The maximum shift of a host atom and defect formation energy of point defects in crystals that contain phosphorus

For 18 point defects in crystals that contain phosphorus we list here the maximum shift of a host atom and defect formation energy, which were obtained from calculations with MACE-MPA-0, carried out in MACE 0.3.16.

| crystal | crystal structure | defect | max. shift of a host atom (Å) | defect formation energy (eV) |
|---|---|---|---|---|
| Al2GaP3 | Cm | Ga-on-Al antisite (site 4 of 4), cell of 24 atoms | 0.009 | 0.418 |
| GaAlP2 | R3m | Al-on-Ga antisite (site 1 of 2), −2.4% biaxial strain in the (0001) plane, cell of 32 atoms | 0.010 | −0.416 |
| NbCrW2P2 | P4mm | W-on-Nb antisite, cell of 24 atoms | 0.037 | 0.789 |
| Ga3Sb2P | P3m1 | P-on-Ga antisite (site 1 of 6), cell of 36 atoms | 0.061 | 1.223 |
| MoP | WC type | Mo vacancy, +2.4% biaxial strain in the (0001) plane, cell of 35 atoms | 0.068 | 0.911 |
| Sr2Au2AsP | P-6m2 | Au vacancy (next to 3 P), cell of 23 atoms | 0.102 | 0.579 |
| LuNiP | half-Heusler | Cu interstitial, cell of 25 atoms | 0.117 | 1.832 |
| AlP | zinc blende | Al vacancy, cell of 31 atoms | 0.120 | 2.167 |
| Mg2VGaP4 | I-4 | V-on-Mg antisite (site 1 of 2), cell of 32 atoms | 0.223 | 0.854 |
| AlInP2 | R3m | P-on-In antisite, cell of 28 atoms | 0.235 | 1.638 |
| Al4As3P | P-43m | P vacancy, cell of 31 atoms | 0.290 | 3.623 |
| In5As3P2 | Imm2 | In interstitial, cell of 31 atoms | 0.303 | 2.285 |
| Al2AsP | P3m1 | Al interstitial, cell of 49 atoms | 0.319 | 2.330 |
| Ca3PI3 | I4_132 | Cu interstitial, cell of 29 atoms | 0.362 | 1.462 |
| GaP | R-3m | Ga vacancy, cell of 27 atoms | 0.430 | 2.252 |
| Al2In2AsP3 | Cm | As vacancy, +0.5% biaxial strain in the (001) plane, cell of 31 atoms | 0.670 | 2.567 |
| GaIn3As2P2 | Pm | As vacancy (next to 1 Ga and 3 In), cell of 31 atoms | 0.671 | 1.563 |
| GaIn3Sb3P | Pmm2 | Sb vacancy (site 1 of 3), cell of 31 atoms | 0.830 | 1.676 |

A tendency can be seen between the two properties, in that a higher defect formation energy usually comes with a larger maximum shift of a host atom. Compare the P vacancy in Al4As3P and the Sb vacancy in GaIn3Sb3P. Although the defect formation energy of the P vacancy in Al4As3P is higher (3.623 eV against 1.676 eV), its maximum shift of a host atom (0.290 Å) is smaller than the 0.830 Å of the Sb vacancy in GaIn3Sb3P. The maximum shifts of a host atom range from 0.009 Å for the Ga-on-Al antisite in Al2GaP3 up to 0.830 Å for the Sb vacancy in GaIn3Sb3P. The energies of the defects, all of them neutral, are stated for atoms exchanged with the pure elements.